## Table of mean nearest-neighbour distance, bulk modulus and minimum direct gap: crystals of four elements

The table lists mean nearest-neighbour distance, bulk modulus and minimum direct gap for 11 crystals of four elements, calculated with PBEsol in VASP.

| crystal | structure | mean nearest-neighbour distance (Å) | bulk modulus (GPa) | minimum direct gap (eV) |
|---|---|---|---|---|
| KLaC2O6 | Cm | 1.5422 | 37.1 | 4.2 |
| CsKIBr | P4mm | 3.4150 | 10.1 | 4.0 |
| YScC3N6 | Cm | 1.4129 | 115.2 | 2.2 |
| SrCaLi2H6 | P4/mmm | 1.9693 | 48.3 | 1.3 |
| Zn5TeSe3S | Imm2 | 2.4351 | 64.5 | 1.0 |
| Zn4Te2SeS | P-42m | 2.4433 | 59.4 | 0.9 |
| Mg2ZnHgTe4 | Cm | 2.7148 | 40.2 | 0.9 |
| Y2ScGaN4 | P-42m | 2.0864 | 131.9 | 0.5 |
| KPb2PCl2 | P-6m2 | 2.9924 | 34.7 | 0.5 |
| SrGaGeH | P3m1 | 2.1099 | 52.3 | 0.4 |
| K2LaAlTe4 | C2/m | 3.0647 | 29.0 | 0.4 |

- By and large, the crystals with the larger mean nearest-neighbour distance are those with the lower bulk modulus.
- Against this tendency, the mean nearest-neighbour distance of Zn5TeSe3S exceeds that of KLaC2O6 (2.4351 Å against 1.5422 Å), while its bulk modulus is higher: 64.5 GPa against 37.1 GPa.
- The highest bulk modulus belongs to Y2ScGaN4 (131.9 GPa), the lowest to CsKIBr (10.1 GPa).